The following table covers 6 point defects in crystals that contain palladium and gives their density of states near the Fermi level and defect formation energy as calculated with r2SCAN+D3(BJ) in VASP.

```
crystal     crystal structure                                               defect  DOS within 0.4 eV of the Fermi level (states/eV per atom)  defect formation energy (eV)
Nb2PdS3O3                  Cm                     O interstitial, cell of 28 atoms                                                        0.1                          −0.8
TaNbPdS6                   Cm                     H interstitial, cell of 28 atoms                                                        0.2                           0.1
PdPt5Se12                C2/m                    Pt interstitial, cell of 37 atoms                                                        0.3                           1.6
PdBi2                  I4/mmm                  Bi-on-Pd antisite, cell of 27 atoms                                                        0.4                           2.6
Ta2PdSe3S3                 Cm  Ta vacancy (next to 4 S and 3 Se), cell of 26 atoms                                                        0.2                           6.3
PdF5                     C2/c                         Pd vacancy, cell of 35 atoms                                                        0.8                           6.7
```

The defect formation energy and the density of states near the Fermi level mostly increase together across the table. One exception is the Ta vacancy in Ta2PdSe3S3 compared with the Pt interstitial in PdPt5Se12. Its defect formation energy is higher (6.3 eV against 1.6 eV), while its density of states near the Fermi level is lower (0.2 states/eV per atom against 0.3 states/eV per atom). At 6.7 eV, the defect formation energy of the Pd vacancy in PdF5 is the highest in the set. The O interstitial in Nb2PdS3O3 has the lowest, −0.8 eV.